This table covers 14 crystals that contain tantalum. The columns give density of states near the Fermi level, formation energy and mean nearest-neighbour distance, calculated with PBEsol in Quantum ESPRESSO. The mean atomic mass comes from the formula, not from the calculations.

| crystal | DOS within 0.2 eV of the Fermi level (states/eV per atom) | formation energy (eV/atom) | mean atomic mass (u) | mean nearest-neighbour distance (Å) |
|---|---|---|---|---|
| Ta2PtW (P4/mmm) | 0.8 | -0.28 | 185 | 2.78 |
| Ta5Mo3 (R32) | 1.1 | 0.02 | 149 | 2.64 |
| TaCd3 (Cu3Au type) | 0.4 | 0.25 | 130 | 2.98 |
| TaAs (P-62m) | 0.4 | 0.07 | 128 | 2.51 |
| Ta2Ga3 (P4/m) | 0.5 | -0.19 | 114 | 2.63 |
| Ta2AlCu (Pmmm) | 0.5 | -0.07 | 113 | 2.75 |
| Ta2Nb2WGe5 (R-3m) | 0.7 | 0.13 | 109 | 2.58 |
| Ta5CN4 (R-3m) | 0.4 | -1.01 | 97 | 2.18 |
| TaWMoP3 (R3) | 0.5 | -0.75 | 92 | 2.46 |
| TiTa2CN2 (P-6m2) | 0.7 | -1.09 | 75 | 2.19 |
| TiTa2C3 (I4/mmm) | 0.3 | -0.81 | 74 | 2.16 |
| TaO2 (rutile) | 0.4 | -2.67 | 71 | 2.01 |
| TaNbS2F4 (P4/mmm) | 0.4 | -2.05 | 52 | 2.10 |
| Li3Ta (Cu3Au type) | 1.5 | 0.92 | 50 | 2.83 |

- TaCd3 has the largest mean nearest-neighbour distance in the table, 2.98 Å. The smallest mean nearest-neighbour distance belongs to TaO2, with 2.01 Å.
- Sorted by formation energy, the crystals show a mostly rising mean nearest-neighbour distance. A crystal with a higher formation energy usually has a larger mean nearest-neighbour distance.
- TaAs and Ta2PtW break the trend. The formation energy is higher for TaAs (0.07 eV/atom) than for Ta2PtW (-0.28 eV/atom). The mean nearest-neighbour distance is smaller for TaAs (2.51 Å) than for Ta2PtW (2.78 Å).